Ran 9 films that contain silicon in CP2K 2026.2 with PBEsol. The table lists the resulting density of states near the Fermi level and work function. Relaxation was done separately, with r2SCAN.

| crystal | crystal structure | film | DOS within 0.2 eV of the Fermi level (states/eV per atom) | work function (eV) |
|---|---|---|---|---|
| HfTiSi2(010) | P2_1/m | 5.5 Å | 0.5 | 4.0 |
| NbSi2(0001) | P6_222 | 13.1 Å | 0.6 | 4.2 |
| NiPdSiGe(010) | Pmc2_1 | 5.9 Å | 0.5 | 4.3 |
| NiRuSiGe(100) | P2_1 | 13.9 Å | 0.5 | 4.4 |
| WSi2(110) | I4/mmm | 11.3 Å | 0.5 | 4.4 |
| MoSiC2(11-20) | R3m | 9.3 Å | 0.4 | 4.6 |
| PdPtSiGe(100) | Pmn2_1 | 5.4 Å | 0.5 | 4.6 |
| Si2GeSnC2(100) | I-4m2 | 6.9 Å | 0.2 | 4.7 |
| Si3GeC2(100) | I-4m2 | 4.9 Å | 0.4 | 5.1 |

Work function and density of states near the Fermi level tend to move in opposite directions here. There are exceptions. NbSi2(0001) is an exception with respect to HfTiSi2(010). Its work function is larger (4.2 eV against 4.0 eV), but its density of states near the Fermi level is higher (0.6 states/eV per atom against 0.5 states/eV per atom). Split the table. The 3 crystals that contain carbon have a mean work function of 4.8 eV. The remaining ones have 4.3 eV.